# Results for crystals that contain selenium: density of states near the Fermi level and Young's modulus

The table lists the density of states near the Fermi level and Young's modulus of 11 crystals that contain selenium, as calculated at the r2SCAN+D3(BJ) level with VASP.

| crystal | structure | DOS within 0.2 eV of the Fermi level (states/eV per atom) | Young's modulus (GPa) |
|---|---|---|---|
| RuSe2 | CdI2 type | 1.206 | 52 |
| RuSe2 | P6_3/mmc | 0.846 | 56 |
| NiSe2 | P6_3mc | 0.420 | 58 |
| TaPtSe4 | P-3m1 | 0.356 | 64 |
| TiSe2 | P6_3/mmc | 0.281 | 53 |
| TiSe2 | P6_3mc | 0.258 | 54 |
| TiSe2 | CdI2 type | 0.229 | 65 |
| TiSeS | P-3m1 | 0.216 | 71 |
| CdSe | rock salt | 0.182 | 92 |
| TiSeS | P3m1 | 0.168 | 69 |
| PtSe2 | CdI2 type | 0.158 | 76 |

A tendency is observed for the density of states near the Fermi level to be lower where the Young's modulus is higher. RuSe2 (P6_3/mmc) goes against this: its Young's modulus is higher than that of TiSe2 (P6_3/mmc) (56 GPa against 53 GPa), yet its density of states near the Fermi level is higher (0.846 states/eV per atom against 0.281 states/eV per atom). An exception is likewise recorded for NiSe2 relative to TiSe2 (P6_3mc). The higher Young's modulus belongs to NiSe2, at 58 GPa against 54 GPa, yet a density of states near the Fermi level of 0.420 states/eV per atom is obtained for NiSe2, which is higher than the 0.258 states/eV per atom of TiSe2 (P6_3mc). For RuSe2 (CdI2 type) and TiSe2 (P6_3/mmc), the Young's modulus is nearly identical (52 GPa and 53 GPa), but the density of states near the Fermi level differs markedly (1.206 states/eV per atom and 0.281 states/eV per atom). The extremes of the Young's modulus are given by CdSe with 92 GPa at the upper end and by RuSe2 (CdI2 type) with 52 GPa at the lower end.